# Calculated density of states near the Fermi level, mean nearest-neighbour distance and work function of films with (101) faces

For this screening we calculated the density of states near the Fermi level, mean nearest-neighbour distance and work function of 13 films with (101) faces using PBEsol as implemented in VASP, and the results are collected in the table.

| crystal | crystal structure | film | DOS within 0.2 eV of the Fermi level (states/eV per atom) | mean nearest-neighbour distance (Å) | work function (eV) |
|---|---|---|---|---|---|
| WMoSi4(101) | P4/mmm | 8.9 Å | 0.47 | 2.5415 | 5.036 |
| CoMo2(101) | I4/mcm | 7.4 Å | 1.24 | 2.4126 | 4.659 |
| CaCo2As2(101) | I4/mmm | 11.0 Å | 0.71 | 2.3821 | 4.609 |
| LaNi2As2(101) | I4/mmm | 7.6 Å | 0.83 | 2.4273 | 4.590 |
| TiAl(101) | P4/mmm | 4.6 Å | 1.59 | 2.7164 | 4.414 |
| BaIr2B2(101) | I4/mmm | 3.7 Å | 0.50 | 2.2575 | 4.409 |
| CoSn2(101) | I4/mcm | 10.2 Å | 0.75 | 2.6008 | 4.385 |
| Ta2Co(101) | I4/mcm | 9.5 Å | 1.05 | 2.4888 | 4.368 |
| TiTa2Ru3(101) | P4/mmm | 11.6 Å | 0.80 | 2.5979 | 4.192 |
| RhPb2(101) | I4/mcm | 4.4 Å | 0.81 | 2.7392 | 4.165 |
| Ta2Be(101) | I4/mcm | 9.4 Å | 0.80 | 2.4526 | 4.148 |
| Zr2Ir(101) | I4/mcm | 6.4 Å | 1.21 | 2.6534 | 3.903 |
| Zr2Au(101) | I4/mmm | 15.7 Å | 0.72 | 2.9250 | 3.383 |

Among these crystals, TiAl(101) has the highest density of states near the Fermi level, at 1.59 states/eV per atom, while WMoSi4(101) has the lowest density of states near the Fermi level, at 0.47 states/eV per atom. We see no clear connection between the density of states near the Fermi level and the mean nearest-neighbour distance across these crystals. CaCo2As2(101) and Zr2Au(101) have nearly the same density of states near the Fermi level (0.71 states/eV per atom and 0.72 states/eV per atom), but their values of mean nearest-neighbour distance differ clearly: 2.3821 Å against 2.9250 Å.